Calculated band gap and lattice parameter a of crystals of space group P-3m1 that contain sulfur

For 9 crystals of space group P-3m1 that contain sulfur, the band gap and lattice parameter a were calculated with PBE+D3(BJ) in Quantum ESPRESSO 7.5 and are given below.

| crystal | band gap (eV) | a (Å) |
|---|---|---|
| Ga2SeS2 | 0.000 | 3.6808 |
| In2SeS2 | 0.000 | 3.9689 |
| Li2Ag4S3 | 0.000 | 3.9944 |
| Bi3Te2S | 0.000 | 4.3152 |
| Sb2S3 | 0.352 | 3.8781 |
| In2S3 | 0.526 | 3.8054 |
| Ga2SeS | 1.189 | 3.6815 |
| Al2SeS | 1.224 | 3.6379 |
| La2SeS2 | 1.755 | 4.5924 |

No systematic dependence of the band gap on the lattice parameter a is apparent. The mean band gap is 0.834 eV for the 5 crystals that contain selenium and 0.220 eV for all others. Band gaps from PBE+D3(BJ) typically fall below experimental values.